We start with 12 crystals that contain germanium. Their density of states near the Fermi level, volume per atom and density were calculated with RPBE in SIESTA, and the table shows the results.

| crystal | structure | DOS within 0.2 eV of the Fermi level (states/eV per atom) | volume per atom (Å³) | density (g/cm³) |
|---|---|---|---|---|
| NbGe2Sn | P-4m2 | 0.80 | 29.5 | 5.02 |
| TaGe | zinc blende | 0.85 | 25.7 | 8.21 |
| ZrWGe | Ima2 | 0.60 | 18.0 | 10.68 |
| Zr3CoPd2Ge3 | Amm2 | 0.61 | 17.4 | 8.11 |
| ZrVSiGe | Pm | 0.74 | 16.8 | 6.02 |
| Ta2WGe6 | C222 | 0.32 | 16.6 | 10.89 |
| Ti3CoPd2Ge3 | Amm2 | 0.79 | 15.7 | 7.43 |
| V2SiGe3 | Amm2 | 0.46 | 14.8 | 6.49 |
| CdGeN2 | P3m1 | 0.16 | 14.8 | 5.99 |
| TiMoSi3Ge | C2 | 0.43 | 14.6 | 5.68 |
| Co2Pt2Si3Ge | Pm | 0.29 | 14.2 | 9.75 |
| Ni4Si3Ge | Pm | 0.30 | 12.9 | 6.32 |

If you sort the table by density of states near the Fermi level, you will find that a higher density of states near the Fermi level generally means a larger volume per atom. One exception is worth pointing out: Ti3CoPd2Ge3 has a higher density of states near the Fermi level than ZrWGe (0.79 states/eV per atom against 0.60 states/eV per atom), but its volume per atom is smaller, 15.7 Å³ compared with 18.0 Å³. The density of states near the Fermi level is highest for TaGe (0.85 states/eV per atom) and lowest for CdGeN2 (0.16 states/eV per atom).